Elastic constant C13, minimum optical phonon frequency, volume per atom and maximum zone-centre phonon frequency without LO shift of crystals that contain silicon

This table gives calculated values of elastic constant C13, minimum optical phonon frequency, volume per atom and maximum zone-centre phonon frequency without LO shift for 12 crystals that contain silicon. The calculations were done with GFN1-xTB in tblite.

| crystal | C13 (GPa) | min. optical phonon at Γ (cm⁻¹) | volume per atom (Å³) | max. phonon at Γ, no LO shift (cm⁻¹) |
|---|---|---|---|---|
| Si2SnC5 (P3m1) | 115.3 | 71 | 10.7 | 1037.2 |
| Si5Sn (P31m) | 44.7 | 62 | 23.3 | 480.5 |
| Si3Ge7 (R3m) | 43.3 | 43 | 23.6 | 376.6 |
| Si5Ge3PbC3 (P3m1) | 63.4 | 37 | 17.7 | 760.6 |
| Si9GeSn6 (R3m) | 55.0 | 18 | 26.1 | 453.6 |
| TaSi4Ge5 (I-4m2) | 69.1 | 22 | 22.7 | 343.0 |
| SiC (P-6m2) | 88.9 | 195 | 11.7 | 834.9 |
| Si4GeSnN8 (R3m) | 106.0 | 177 | 9.5 | 747.0 |
| Si4Ge3Sn5 (P3m1) | 44.1 | 23 | 27.1 | 489.0 |
| Co3IrSi4 (R3) | 129.2 | 125 | 12.4 | 388.0 |
| Si4Ge7Sn (P3m1) | 42.9 | 27 | 24.1 | 366.0 |
| Si14GeSn (P-4m2) | 61.7 | 70 | 22.6 | 452.7 |

The largest volume per atom in this table is that of Si4Ge3Sn5, 27.1 Å³, while the smallest is that of Si4GeSnN8, 9.5 Å³. The volume per atom and the elastic constant C13 tend to move in opposite directions in this table, although not without exception.

Compared with Si3Ge7, Si9GeSn6 has the larger volume per atom (26.1 Å³ against 23.6 Å³), yet its elastic constant C13 of 55.0 GPa is higher than the 43.3 GPa of Si3Ge7. We see this again for Si4Ge3Sn5 and Si4Ge7Sn. Here Si4Ge3Sn5 has the larger volume per atom, 27.1 Å³ compared with 24.1 Å³ for Si4Ge7Sn. Even so, its elastic constant C13 is higher, at 44.1 GPa as opposed to 42.9 GPa.